## Density, mean nearest-neighbour distance and formation energy for a set of crystals that contain selenium

Calculated density, mean nearest-neighbour distance and formation energy are given for 12 crystals that contain selenium. The calculations used LDA and were run in CP2K 2026.2. Unlike the other columns, the mean atomic mass is obtained from the formula and not computed.

```
crystal     structure  mean atomic mass (u)  density (g/cm³)  mean nearest-neighbour distance (Å)  formation energy (eV/atom)
Mg4SnTe4Se        R3m                    81              5.2                                 2.92                     -0.7310
Sc2TeSe          P3m1                    74              5.3                                 2.74                     -1.3265
Mg3ZnSe4         R-3m                    57              4.8                                 2.68                     -0.9996
Ge3SeS2          P2/m                    60              5.2                                 2.67                     -0.2911
Mg2SbSe2     P6_3/mmc                    66              4.5                                 2.66                     -0.3866
Sb2Se3           C2/m                    96              6.2                                 2.66                     -0.1875
MgZnSe2          Imma                    62              5.4                                 2.64                     -0.7892
MoSnSe4        P2_1/m                    88              6.6                                 2.59                     -0.3291
SbAsSe3          Pnma                    87              5.9                                 2.58                     -0.1484
Cd3Se2S          Imm2                    88              5.5                                 2.55                     -0.5736
ZnAl2Se4          I-4                    62              4.5                                 2.40                     -0.8351
MgZnSeS           R3m                    50              3.8                                 2.37                     -1.0495
```

A higher mean atomic mass mostly goes with a higher density in this set. A counterexample is Mg2SbSe2 against Ge3SeS2: its mean atomic mass is higher (66 u against 60 u), but its density of 4.5 g/cm³ is lower than the 5.2 g/cm³ of Ge3SeS2. Despite its heavier atoms, Mg2SbSe2 has the lower density. Its atoms take up more room (23.975 Å³ against 19.363 Å³ for Ge3SeS2), and density is mean atomic mass divided by volume per atom. Of the crystals listed, MoSnSe4 has the highest density, at 6.6 g/cm³, and MgZnSeS the lowest, at 3.8 g/cm³. The 4 crystals that contain zinc have a mean density of 4.6 g/cm³. For the others the mean is 5.5 g/cm³.